The density of states near the Fermi level, maximum atomic spin moment and mean nearest-neighbour distance of 7 films with (010) faces are given below. Each value is a calculated result. The calculations used PBE in the unnamed plane-wave code.

| crystal | crystal structure | film | DOS within 0.2 eV of the Fermi level (states/eV per atom) | max. spin moment of an atom (μB) | mean nearest-neighbour distance (Å) |
|---|---|---|---|---|---|
| FeNi(010) | Cmmm | 5.4 Å | 1.051 | 2.97 | 2.4842 |
| FeB(010) | Pnma | 8.8 Å | 0.878 | 1.61 | 1.9348 |
| TiRuO4(010) | Cmmm | 13.3 Å | 0.511 | 0.91 | 1.9203 |
| MnCuAs(010) | Pnma | 3.7 Å | 0.802 | 3.66 | 2.4720 |
| Fe3Ni2(010) | Fmmm | 7.6 Å | 1.014 | 2.85 | 2.4308 |
| CrSb2(010) | Pnnm | 13.8 Å | 0.590 | 3.28 | 2.7305 |
| TiAl2CoPt2(010) | Amm2 | 3.9 Å | 0.692 | 0.00 | 2.3563 |

The mean nearest-neighbour distance ranges from 1.9203 Å to 2.7305 Å. The low end is TiRuO4(010). The high end is CrSb2(010). The mean nearest-neighbour distance mostly grows with the maximum atomic spin moment. A few crystals may break this pattern. FeB(010) and TiAl2CoPt2(010) go against this tendency. FeB(010) has the larger maximum atomic spin moment, 1.61 μB against 0.00 μB. Yet its mean nearest-neighbour distance is smaller, 1.9348 Å against 2.3563 Å.